## Computed maximum atomic spin moment, volume per atom and band gap on the k-point mesh of selected crystals that contain oxygen

The table lists the maximum atomic spin moment, volume per atom and band gap on the k-point mesh of 9 crystals that contain oxygen, calculated with PBE+U in VASP. Zero stands for any gap under 0.1 eV. Mean atomic masses are given for reference and were obtained from the formulae, not from the calculations.

```
crystal      structure  max. spin moment of an atom (μB)  volume per atom (Å³)  mean atomic mass (u)  gap on the k-point mesh (eV)
KMnSi2O6          C2/c                               3.9                 12.03                  24.6                          0.42
Ca3TiCo2O8        P2_1                               3.1                 12.12                  29.6                          0.81
CaTi4Ni3O12       Im-3                               1.8                 10.47                  30.0                          1.92
LiYMnO4           Pnma                               2.9                 13.01                  30.7                          0.84
ScV2InO8         P-3m1                               0.0                 14.30                  32.5                          3.07
VAgO2F2         P2_1/m                               0.0                 14.03                  38.1                          1.35
Ba2AlCoO5         Imma                               2.8                 14.04                  49.0                          1.45
NaTlCo2O4         C2/m                               2.7                 11.63                  51.2                          0.00
Gd3InO6            R-3                               6.8                 15.50                  68.3                          3.27
```

A larger volume per atom mostly goes with a larger band gap on the k-point mesh. The tendency does not hold for Ca3TiCo2O8 compared with CaTi4Ni3O12. With volume per atom values of 12.12 Å³ and 10.47 Å³, their band gaps on the k-point mesh are 0.81 eV and 1.92 eV, so the band gap on the k-point mesh of Ca3TiCo2O8 is smaller. Among the 3 crystals that contain cobalt, the band gap on the k-point mesh averages 0.75 eV, against 1.81 eV among the others. The band gap on the k-point mesh is largest for Gd3InO6, with 3.27 eV, and smallest for NaTlCo2O4, with 0.00 eV. It should be kept in mind that some of these crystals are known only from calculations. Whether all of them can be made is not shown here.